What you see in the table are the mean nearest-neighbour distance and band gap of 15 crystals of four elements, calculated with r2SCAN+D3(BJ) using VASP. We didn't compute the mean atomic mass. It is set by the formula of each crystal.

| crystal | structure | mean nearest-neighbour distance (Å) | mean atomic mass (u) | band gap (eV) |
|---|---|---|---|---|
| ZrWSeS3 | P3m1 | 2.509 | 75 | 0.00 |
| HfPtSe2S2 | Pm | 2.473 | 99 | 0.81 |
| HfSn3Se2S6 | C2/m | 2.579 | 74 | 0.83 |
| TeH4CN2 | P2_12_12 | 1.190 | 21 | 2.34 |
| TiWTeS3 | P3m1 | 2.467 | 76 | 0.00 |
| AgBiCl2O | Cmcm | 2.462 | 81 | 1.62 |
| Ga2In2Se3S | Cm | 2.508 | 80 | 1.09 |
| GaInTeSe2 | P3m1 | 2.706 | 94 | 0.00 |
| Na4SrTe2F2 | P4/mmm | 2.611 | 53 | 0.90 |
| WMoTeS3 | Cm | 2.452 | 84 | 0.80 |
| GaBiTeSe2 | R3m | 2.784 | 113 | 0.36 |
| GaBAsN | Amm2 | 1.674 | 42 | 1.76 |
| ZrTiSn3Se10 | Cm | 2.655 | 86 | 0.00 |
| ZrSn3Se3S5 | P1 | 2.582 | 70 | 0.75 |
| AlBiSb2Te6 | R3m | 2.967 | 125 | 0.00 |

Take TiWTeS3 and AgBiCl2O, with mean nearest-neighbour distance values of 2.467 Å and 2.462 Å. Those are nearly the same, but the band gap comes out as 0.00 eV for TiWTeS3 and 1.62 eV for AgBiCl2O. Roughly speaking, the crystals with the larger mean nearest-neighbour distance are the ones with the smaller band gap, though there are exceptions. Na4SrTe2F2 and TiWTeS3 go against the trend. Na4SrTe2F2 has the larger mean nearest-neighbour distance of the two (2.611 Å versus 2.467 Å), but its band gap of 0.90 eV is larger than the 0.00 eV we get for TiWTeS3.